Crystals that contain sulfur: calculated minimum direct gap and effective electron mass

The following table gives calculated values for the minimum direct gap and effective electron mass of 11 crystals that contain sulfur. The calculations were carried out in GPAW 26.7.0 with PBEsol.

| crystal | minimum direct gap (eV) | electron mass (mₑ) |
|---|---|---|
| Mg5PbSe4S2 (Cm) | 1.96 | 1.99 |
| YCuS2 (R-3m) | 2.21 | 0.63 |
| CdPbS2 (P3m1) | 1.77 | 0.39 |
| Li2LuBiS4 (C2/m) | 2.33 | 0.36 |
| Mg3Pb3Se2S4 (Cm) | 1.15 | 0.29 |
| AlGaHgS4 (P2) | 1.91 | 0.21 |
| Mg3TeSeS (Imm2) | 2.01 | 0.21 |
| MgZn2Cd3S6 (P3m1) | 1.36 | 0.16 |
| ZnCd7S8 (P3m1) | 1.09 | 0.12 |
| LiCuS (P4_2/mmc) | 0.37 | 0.10 |
| Cd4TeSe2S (Pm) | 0.22 | 0.06 |

Among these crystals, the minimum direct gap is largest for Li2LuBiS4 and smallest for Cd4TeSe2S, with values of 2.33 eV and 0.22 eV respectively. Broadly speaking, the effective electron mass increases with the minimum direct gap in this set, so that a larger minimum direct gap generally means a larger effective electron mass. The trend does not hold for Li2LuBiS4 and Mg5PbSe4S2. Although the minimum direct gap of Li2LuBiS4 is larger (2.33 eV compared with 1.96 eV), its effective electron mass of 0.36 mₑ is smaller than the 1.99 mₑ of Mg5PbSe4S2.